For 18 point defects in crystals that contain arsenic, the maximum shift of a host atom and defect formation energy were calculated with PET-MAD-S 1.6 using UPET 0.3.1. The results are given below.

\begin{tabular}{lrrrr}
\hline
crystal & crystal structure & defect & max. shift of a host atom (Å) & defect formation energy (eV) \\
\hline
Ga3InAsP3 & Cm & In interstitial, cell of 33 atoms & 1.55 & 3.985 \\
BaSrAl2As2 & Pm & Ba vacancy, cell of 23 atoms & 0.29 & 2.713 \\
Ga4In3Sb6As & Cm & In vacancy (site 2 of 3), cell of 27 atoms & 0.48 & 2.643 \\
AlGa3AsN3 & P3m1 & N vacancy (site 3 of 3), cell of 31 atoms & 0.71 & 2.643 \\
AlGa2Sb2As & Cm & Ga vacancy (next to 1 As and 3 Sb), cell of 35 atoms & 0.34 & 2.636 \\
LaPd2As2 & I4/mmm & La interstitial, cell of 26 atoms & 2.13 & 2.413 \\
Al5In2Sb6As & Cm & In-on-Sb antisite (site 5 of 6), cell of 28 atoms & 0.12 & 2.179 \\
CuAsS & Pnma & As vacancy, cell of 23 atoms & 0.49 & 1.538 \\
Cu8Sb3As & P4mm & Sb vacancy (site 2 of 3), cell of 23 atoms & 0.13 & 1.477 \\
CaZn2SbAs & P3m1 & Zn vacancy (4-fold site), cell of 29 atoms & 0.21 & 1.266 \\
BaPtAs & P2\_13 & As-on-Pt antisite, cell of 24 atoms & 0.11 & 1.009 \\
Al5GaAs5P & Pm & Ga-on-Al antisite (site 1 of 5), cell of 24 atoms & 0.01 & 0.371 \\
Ga2SbAs & P3m1 & Sb-on-As antisite, cell of 36 atoms & 0.14 & 0.349 \\
Al4GaSbAs4 & R3m & Ga-on-Al antisite (site 3 of 4), cell of 40 atoms & 0.01 & 0.348 \\
In2AsP & I-42d & P-on-As antisite, cell of 32 atoms & 0.06 & 0.037 \\
GaInAs2 & Amm2 & Ga-on-In antisite (site 3 of 3), cell of 32 atoms & 0.14 & -0.086 \\
AlGa3As3P & R3m & P-on-As antisite (next to 1 Al and 3 Ga), cell of 32 atoms & 0.07 & -0.144 \\
AlGa5As3P3 & Pm & F interstitial, cell of 25 atoms & 0.29 & -2.404 \\
\hline
\end{tabular}

The defect formation energy is mostly higher where the maximum shift of a host atom is larger, though not in every case. The F interstitial in AlGa5As3P3 and the As-on-Pt antisite in BaPtAs run against this tendency: the F interstitial in AlGa5As3P3 has the larger maximum shift of a host atom (0.29 Å against 0.11 Å), yet its defect formation energy is lower (-2.404 eV against 1.009 eV).

Defect energies are for neutral defects, with atoms exchanged with the pure elements.